The formation energy, density, volume per atom and density of states near the Fermi level of crystals of space group P4/mmm

Using GPAW and r2SCAN, I worked out the formation energy, density, volume per atom and density of states near the Fermi level of 10 crystals of space group P4/mmm. The results are gathered in the table.

```
crystal      formation energy (eV/atom)  density (g/cm³)  volume per atom (Å³)  DOS within 0.2 eV of the Fermi level (states/eV per atom)
Na2TiWO6                          -2.56              5.4                 11.53                                                        0.1
RbSr3AsSe2                        -1.52              3.7                 37.03                                                        0.2
Zn2Sn2TeSe3                       -0.33              6.3                 24.13                                                        0.2
ZnSnTeSe                          -0.29              6.4                 25.39                                                        0.3
In2Ag3Sn                           0.06              8.9                 20.82                                                        0.3
Al5Pt                             -0.32              5.9                 15.53                                                        0.4
CsWN2F                            -0.70              8.3                 14.61                                                        0.4
V3Cr5                              0.09              7.1                 12.03                                                        0.6
TaNbP2                            -0.61              8.6                 16.18                                                        0.7
GaAgRe2                            0.69             15.2                 14.98                                                        0.8
```

Of all the crystals in the table, GaAgRe2 has the highest density of states near the Fermi level, 0.8 states/eV per atom. The lowest density of states near the Fermi level, 0.1 states/eV per atom, belongs to Na2TiWO6. I see a general tendency for the density of states near the Fermi level to be higher when the density is higher. It is a tendency, not a law. In2Ag3Sn and V3Cr5 break the pattern. With 8.9 g/cm³, In2Ag3Sn has the higher density (against 7.1 g/cm³ for V3Cr5), while its density of states near the Fermi level of 0.3 states/eV per atom is lower than the 0.6 states/eV per atom of V3Cr5.